The following data cover 7 films that contain germanium. Their band gap and ionisation energy were calculated with PBEsol+D3(BJ), using VASP. Each structure had first been relaxed with PBEsol.

| crystal | crystal structure | film | band gap (eV) | ionisation energy (eV) |
|---|---|---|---|---|
| MgGeN2(100) | Pna2_1 | 13.7 Å | 1.4 | 4.889 |
| Si2GeN4(001) | P2_1/m | 13.6 Å | 3.1 | 7.276 |
| SiGe3Sn2(010) | Cm | 4.2 Å, H-capped | 1.7 | 4.894 |
| GeS2(110) | I-42d | 11.8 Å | 2.0 | 6.627 |
| SiGe2Pb(11-20) | R3m | 4.2 Å | 0.3 | 4.700 |
| Ge2Sn(10-11) | P-3m1 | 3.4 Å, H-capped | 0.7 | 4.811 |
| GeSn(11-20) | P3m1 | 6.5 Å, H-capped | 0.9 | 4.643 |

The values of ionisation energy span the interval between GeSn(11-20), with 4.643 eV, and Si2GeN4(001), with 7.276 eV. Where the band gap is larger, the ionisation energy is generally higher too. The tendency does not hold for GeSn(11-20) and SiGe2Pb(11-20). Here the crystal with the larger band gap, GeSn(11-20) (0.9 eV against 0.3 eV), has the lower ionisation energy (4.643 eV against 4.700 eV). The 3 crystals that contain tin have a mean ionisation energy of 4.783 eV, against 5.873 eV for the rest.